This section collects densities of states near the Fermi level for 8 crystals of space group I4/m. The values are results of PBEsol calculations carried out with FLEUR. Structural relaxation had been done separately, with PBE, prior to the calculations reported here. Note on the table: the mean atomic mass follows from the formula and is not an output of the calculations.

```json
[
  {"crystal": "Pt4Ir", "DOS within 0.2 eV of the Fermi level (states/eV per atom)": 1.62, "mean atomic mass (u)": 194.5},
  {"crystal": "CrAu4", "DOS within 0.2 eV of the Fermi level (states/eV per atom)": 0.52, "mean atomic mass (u)": 168.0},
  {"crystal": "VAu4", "DOS within 0.2 eV of the Fermi level (states/eV per atom)": 0.98, "mean atomic mass (u)": 167.8},
  {"crystal": "Ti5Te4", "DOS within 0.2 eV of the Fermi level (states/eV per atom)": 0.77, "mean atomic mass (u)": 83.3},
  {"crystal": "ScHf4N5", "DOS within 0.2 eV of the Fermi level (states/eV per atom)": 0.27, "mean atomic mass (u)": 82.9},
  {"crystal": "ZnCu4", "DOS within 0.2 eV of the Fermi level (states/eV per atom)": 0.30, "mean atomic mass (u)": 63.9},
  {"crystal": "HfTi4N5", "DOS within 0.2 eV of the Fermi level (states/eV per atom)": 0.42, "mean atomic mass (u)": 44.0},
  {"crystal": "Sr2TiRuO6", "DOS within 0.2 eV of the Fermi level (states/eV per atom)": 0.27, "mean atomic mass (u)": 42.0}
]
```

The density of states near the Fermi level and the mean atomic mass tend to rise together: a higher density of states near the Fermi level usually comes with a higher mean atomic mass. Not every pair follows the rule. For HfTi4N5 the density of states near the Fermi level is 0.42 states/eV per atom and for ScHf4N5 it is 0.27 states/eV per atom, yet the mean atomic mass of HfTi4N5 (44.0 u) is lower than that of ScHf4N5 (82.9 u).